## Calculated elastic constant C13 and Young's modulus for elemental crystals

Using VASP 6.6.1 with optB86b-vdW, we computed the elastic constant C13 and Young's modulus of 7 elemental crystals. The table gives the values.

| crystal | structure | C13 (GPa) | Young's modulus (GPa) |
|---|---|---|---|
| Pd | hcp | 133.73 | 110 |
| Os | hcp | 234.87 | 658 |
| Ge | I4/mmm | 32.41 | 75 |
| Sn | P6_3/mmc | 18.33 | 54 |
| Ru | hcp | 186.22 | 516 |
| Si | I4/mmm | 43.53 | 116 |
| Ge | P6_3/mmc | 24.91 | 100 |

The highest Young's modulus in the table was found for Os, at 658 GPa. The lowest Young's modulus was that of Sn, at 54 GPa. On the whole, the Young's modulus tended to be higher where the elastic constant C13 was higher. Comparing Pd with Si gave an exception. Pd had a higher elastic constant C13, 133.73 GPa against 43.53 GPa, and still a Young's modulus that was lower, 110 GPa against 116 GPa.